Each row of the table is one of 14 crystals of two elements. The columns give the density of states near the Fermi level and volume per atom. These are results of r2SCAN+rVV10 calculations in VASP 6.6.1.

| crystal | structure | DOS within 0.2 eV of the Fermi level (states/eV per atom) | volume per atom (Å³) |
|---|---|---|---|
| PrB6 | Pm-3m | 1.64 | 9.979 |
| SrPd5 | P6/mmm | 0.88 | 18.387 |
| Rh7W | Fm-3m | 0.87 | 13.823 |
| CoPd | CsCl type | 0.75 | 13.586 |
| Mo3B2 | P4/mbm | 0.46 | 11.339 |
| MgCd | CsCl type | 0.31 | 20.555 |
| Ta3C2 | R-3m | 0.27 | 12.705 |
| ZnCu | CsCl type | 0.23 | 12.345 |
| PtSi | Pnma | 0.22 | 15.007 |
| Sn3Te4 | R-3m | 0.20 | 33.025 |
| GeTe | Cmcm | 0.19 | 30.872 |
| SnSe | NiAs type | 0.17 | 27.001 |
| GeSe2 | CdI2 type | 0.12 | 23.053 |
| GaBi | zinc blende | 0.07 | 31.801 |

- The largest volume per atom in the table belongs to Sn3Te4, at 33.025 Å³. The smallest belongs to PrB6, at 9.979 Å³.
- Crystals with a larger volume per atom mostly have a lower density of states near the Fermi level.
- Compare SrPd5 with ZnCu. SrPd5 has a volume per atom of 18.387 Å³, ZnCu one of 12.345 Å³. Still, SrPd5 has a higher density of states near the Fermi level, with 0.88 states/eV per atom against 0.23 states/eV per atom.